Listed here are 14 point defects in crystals that contain rhodium with their change in volume per atom and distance to the site's neighbours, all calculated at the PET-MAD-S 1.6 level using UPET.

| crystal | crystal structure | defect | change in volume (%) | mean distance to neighbours (Å) |
|---|---|---|---|---|
| Ti3Rh5 | Pbam | 5% Pd | 0.207 | 2.7978 |
| PtRhO4 | Cmmm | In-doped, cell of 24 atoms | 2.583 | 2.0780 |
| Rh3Sn2S2 | R-3m | 16.7% Fe | -2.390 | 2.1740 |
| Al4CuRh | I422 | Cd-doped, cell of 24 atoms | 1.753 | 3.0360 |
| Rh2As | antifluorite | 25% Sb | 4.294 | 2.5699 |
| Al2Cu2Rh | R3m | 7.14% Si | -0.334 | 2.6306 |
| Rh3Te2 | Cmcm | 25% Br | -0.520 | 2.6831 |
| LaRhGe3 | I4mm | Ga-doped, cell of 25 atoms | -0.040 | 2.6032 |
| Rh | fcc | Sc-doped, cell of 27 atoms | 0.872 | 2.6979 |
| YRh3B | Pm-3m | Zr-doped, cell of 35 atoms | -0.695 | 2.8805 |
| ThAlRh | P-62m | Co-doped, cell of 27 atoms | -0.799 | 2.7115 |
| Nb2Al5Cu2Rh5 | P4mm | 20% Sn | 3.481 | 2.7862 |
| PtRhRu2 | Pmm2 | 25% Au | 3.541 | 2.7508 |
| Li4HgRh2Si | R3m | Ga-doped, cell of 32 atoms | 1.032 | 2.5952 |

Across these crystals, the change in volume per atom shows no clear trend with the distance to the site's neighbours. Of the crystals listed, 3 contain copper. Their mean distance to the site's neighbours is 2.8176 Å, compared with 2.5947 Å for the rest.